For 11 crystals that contain yttrium we calculated the bulk modulus, mean nearest-neighbour distance and longitudinal speed of sound with SevenNet-0 in SevenNet, and the results are gathered in the table below.

| crystal | bulk modulus (GPa) | mean nearest-neighbour distance (Å) | longitudinal speed of sound (km/s) |
|---|---|---|---|
| YBi2 (Cmce) | 54.16 | 3.20 | 2.8 |
| YIn3 (Cu3Au type) | 52.35 | 3.29 | 3.1 |
| YScIn (P3m1) | 55.54 | 3.10 | 3.6 |
| LaYTe2O2 (Aea2) | 84.90 | 2.55 | 4.4 |
| YTeO (Cmce) | 86.44 | 2.52 | 4.5 |
| LaLuY2O6 (P3m1) | 132.38 | 2.31 | 5.0 |
| Na2YS2F (Cmmm) | 53.50 | 2.50 | 5.5 |
| La3Y3Nb2O14 (Pm) | 104.78 | 2.13 | 5.8 |
| Y3GaN4 (R-3m) | 156.35 | 2.37 | 6.0 |
| YAlN2 (P3m1) | 117.25 | 2.01 | 6.3 |
| YGa3O6 (R3) | 161.52 | 1.98 | 6.4 |

There is a general tendency for the longitudinal speed of sound to be lower in crystals whose mean nearest-neighbour distance is larger, with some exceptions. YIn3 and YBi2 break the pattern: YIn3 has the larger mean nearest-neighbour distance of the two (3.29 Å versus 3.20 Å), and still its longitudinal speed of sound (3.1 km/s) is higher than that of YBi2 (2.8 km/s). Of all the crystals in the table, YGa3O6 has the highest longitudinal speed of sound at 6.4 km/s, while YBi2 has the lowest at 2.8 km/s.